The following table contains calculated values of maximum atomic spin moments for 16 crystals of four elements. The calculations were carried out in SIESTA 5.4.2 with LDA. The crystal structures used here had been relaxed beforehand with a different method, PBE. The mean atomic mass in the table is not a result of the calculations. It follows directly from the formula.

\begin{tabular}{lrrr}
\hline
crystal & structure & max. spin moment of an atom (μB) & mean atomic mass (u) \\
\hline
LiTiC2O6 & R32 & 0.84 & 17.48 \\
SrCaVO4 & I4mm & 0.67 & 34.66 \\
Li2IrMoO6 & R-3 & 0.40 & 39.80 \\
Fe2NiNO & I4mm & 3.41 & 40.08 \\
Sr3Ru2SnO9 & P4/mmm & 0.00 & 48.51 \\
Sr2TaVO6 & P4/mmm & 1.52 & 50.31 \\
Fe3Co4Ni2Si3 & P-3m1 & 2.67 & 50.41 \\
SrRu2PbO6 & I-42m & 0.95 & 59.30 \\
Mn9Ag2IrN3 & P-3m1 & 2.98 & 62.96 \\
Sc4FeCo3Rh4 & P2/m & 2.10 & 68.68 \\
Fe3CoNi5Pd3 & Pmm2 & 3.06 & 69.93 \\
NbRuPb2O6 & P4/mmm & 0.66 & 70.44 \\
ZrTi3W4Si8 & Pm & 0.00 & 74.68 \\
Co2PdRuGe2 & P-6m2 & 0.69 & 78.44 \\
Co2Ni6Pd3Pt & Pmm2 & 1.86 & 82.03 \\
CoAgSnSb & Pmn2\_1 & 0.12 & 101.82 \\
\hline
\end{tabular}

If Li2IrMoO6 is compared with Fe2NiNO, almost equal values of mean atomic mass are found, 39.80 u and 40.08 u. The maximum atomic spin moment is clearly different, though: 0.40 μB and 3.41 μB. No clear relation between mean atomic mass and maximum atomic spin moment can be seen in this table. When the mean maximum atomic spin moment is taken separately, 2.81 μB is obtained for the 4 crystals that contain iron and 0.89 μB for the others.